**Surface energy and mean nearest-neighbour distance: results for films with (100) faces that contain oxygen**

We ran SevenNet-0 calculations in SevenNet for 10 films with (100) faces that contain oxygen. The table shows the resulting surface energy and mean nearest-neighbour distance.

```
crystal         crystal structure    film  surface energy (J/m²)  mean nearest-neighbour distance (Å)
MgZnO2(100)                  Pmmn   6.0 Å                  1.646                                 1.97
MgZn3O4(100)                 Imm2   3.5 Å                  0.952                                 1.91
YTiO3(100)                   Pnma   8.6 Å                  0.978                                 2.03
Al2In2S5O(100)                 C2  13.6 Å                  0.371                                 2.22
ScAlO3(100)                  C2/m  12.5 Å                  0.527                                 1.84
TiO2(100)                I4_1/amd   7.5 Å                  0.502                                 1.87
RuO2(100)                  rutile  11.2 Å                  1.399                                 1.93
In2O3(100)                   C2/m   5.8 Å                  0.650                                 2.12
PtIrO4(100)               P-42_1m   4.6 Å                  0.873                                 1.94
CaLaAlO4(100)                I4mm   9.3 Å                  1.167                                 2.02
```

Across the table, the mean nearest-neighbour distance ranges from 1.84 Å for ScAlO3(100) to 2.22 Å for Al2In2S5O(100). The surface energy and the mean nearest-neighbour distance show no clear relation in this table.